We calculate the change in volume per atom, distance to the site's neighbours and density of states near the Fermi level of 19 point defects in crystals that contain silicon with PBE, using VASP, and collect the results below.

```
crystal,crystal structure,defect,change in volume (%),mean distance to neighbours (Å),DOS within 0.4 eV of the Fermi level (states/eV per atom)
SiC,Pmm2,"Ga-doped, +2.4% biaxial strain in the (010) plane, cell of 32 atoms",0.061,2.0616,0.102
SiGe3Sn2,P3m1,"Al-doped, cell of 24 atoms",-2.017,2.5407,0.138
PdPt2IrSi4,Pm,12.5% Al,0.553,2.6475,0.234
PtIrSi2,P2_1/m,25% Ga,1.929,2.5624,0.250
SiSn2Pb,Pmm2,25% In,-0.448,2.9073,0.263
TaPt4MoSi6,Pm,"Ga-doped, cell of 24 atoms",0.619,2.6639,0.264
WSi2,I4/mmm,20% Ti,0.533,2.6243,0.272
CoNiPt2Si4,Pm,"25% Ag, +0.5% biaxial strain in the (001) plane",0.705,2.6789,0.305
Pt2SiGe,P2_1/m,25% As,1.098,2.7550,0.325
W3MoSi8,Pmmm,"Ni-doped, cell of 24 atoms",-0.126,2.6013,0.359
Pt4Si3Ge,Pm,"16.7% Bi, −3% biaxial strain in the (001) plane",14.206,3.0191,0.378
Hf5Si3N,P6_3/mcm,"Zr-doped, cell of 36 atoms",0.194,2.7672,0.383
TiTa2WSi4,Pmm2,"Sc-doped, cell of 32 atoms",0.273,2.8408,0.484
LaSi2,I4_1/amd,"Hf-doped, cell of 30 atoms",-2.702,3.1151,0.526
Ti3SiB2,P6_3/mmc,8.33% N,-1.161,2.1408,0.537
Ta2Si,I4/mcm,"Ge-doped, cell of 24 atoms",0.588,2.6559,0.599
LaPd2Si2,I4/mmm,"25% Al, +1.5% biaxial strain in the (001) plane",1.274,2.5514,0.606
TiCoSi,P-62m,11.1% Ge,0.639,2.5348,0.756
La3Si2,P4/mbm,"Lu-doped, cell of 30 atoms",-1.100,3.1322,0.984
```

- These results do not tie the distance to the site's neighbours to the density of states near the Fermi level in any consistent way.
- Crystals that contain lanthanum, 3 in all, average 2.9329 Å in distance to the site's neighbours, against 2.6251 Å for the remainder.
- Lu-doped La3Si2 has the largest distance to the site's neighbours in the table, at 3.1322 Å, and Ga-doped SiC the smallest, at 2.0616 Å.